## Net spin moment per atom and volume per atom of crystals that contain iron

PBEsol calculations in VASP gave the net spin moment per atom and volume per atom listed here for 7 crystals that contain iron.

<table>
<tr><th>crystal</th><th>structure</th><th>net moment per atom (μB)</th><th>volume per atom (Å³)</th></tr>
<tr><td>MnFe4</td><td>I4/mmm</td><td>1.871</td><td>10.77</td></tr>
<tr><td>Fe4C</td><td>Pm-3m</td><td>1.583</td><td>10.28</td></tr>
<tr><td>MnFeAs</td><td>P-62m</td><td>1.404</td><td>12.47</td></tr>
<tr><td>Fe3Ni5</td><td>Pm</td><td>1.328</td><td>10.70</td></tr>
<tr><td>Fe2Ni5Pd4Pt</td><td>Pm</td><td>0.896</td><td>12.50</td></tr>
<tr><td>Sc2FeBiO6</td><td>Cm</td><td>0.500</td><td>17.02</td></tr>
<tr><td>FeCu2MoSb2</td><td>P4mm</td><td>0.405</td><td>15.93</td></tr>
</table>

- The volume per atom ranges from 10.28 Å³ for Fe4C to 17.02 Å³ for Sc2FeBiO6.
- In most cases, a crystal with a larger volume per atom has a smaller net spin moment per atom.
- MnFe4 and Fe4C are an exception. With 10.77 Å³ against 10.28 Å³, MnFe4 has the larger volume per atom, yet its net spin moment per atom of 1.871 μB is larger than the 1.583 μB of Fe4C.